Calculations with PBE in GPAW give the density, lattice parameter a and formation energy of 7 crystals of space group P4/nmm that contain selenium. The table collects the results. The mean atomic mass depends only on the formula. It is therefore not an outcome of the calculations.

```json
[
  {"crystal": "NaCuSe", "density (g/cm³)": 4.727, "mean atomic mass (u)": 55.2, "a (Å)": 4.1059, "formation energy (eV/atom)": -0.600},
  {"crystal": "SrAgHSe", "density (g/cm³)": 5.652, "mean atomic mass (u)": 68.9, "a (Å)": 4.2168, "formation energy (eV/atom)": -0.781},
  {"crystal": "NaAgSe", "density (g/cm³)": 5.202, "mean atomic mass (u)": 69.9, "a (Å)": 4.2841, "formation energy (eV/atom)": -0.616},
  {"crystal": "SrAgSeF", "density (g/cm³)": 5.880, "mean atomic mass (u)": 73.4, "a (Å)": 4.2051, "formation energy (eV/atom)": -2.026},
  {"crystal": "SrAgSeCl", "density (g/cm³)": 5.170, "mean atomic mass (u)": 77.5, "a (Å)": 4.5561, "formation energy (eV/atom)": -1.419},
  {"crystal": "NaAuSe", "density (g/cm³)": 7.454, "mean atomic mass (u)": 99.6, "a (Å)": 4.2538, "formation energy (eV/atom)": -0.457},
  {"crystal": "SnPbSe2", "density (g/cm³)": 6.973, "mean atomic mass (u)": 121.0, "a (Å)": 4.3272, "formation energy (eV/atom)": -0.489}
]
```

At the top of the range lies SrAgSeCl, with a lattice parameter a of 4.5561 Å. At the bottom lies NaCuSe, with 4.1059 Å. On the whole, the lattice parameter a is larger where the mean atomic mass is higher. This is a tendency, not a law. SrAgSeF is an exception. Its mean atomic mass is higher than that of SrAgHSe (73.4 u against 68.9 u). Yet its lattice parameter a, 4.2051 Å, is smaller than that of SrAgHSe, 4.2168 Å. In the series NaCuSe 4.1059 Å, NaAgSe 4.2841 Å, NaAuSe 4.2538 Å, one element is replaced by the next one down its group. The lattice parameter a neither rises nor falls all the way.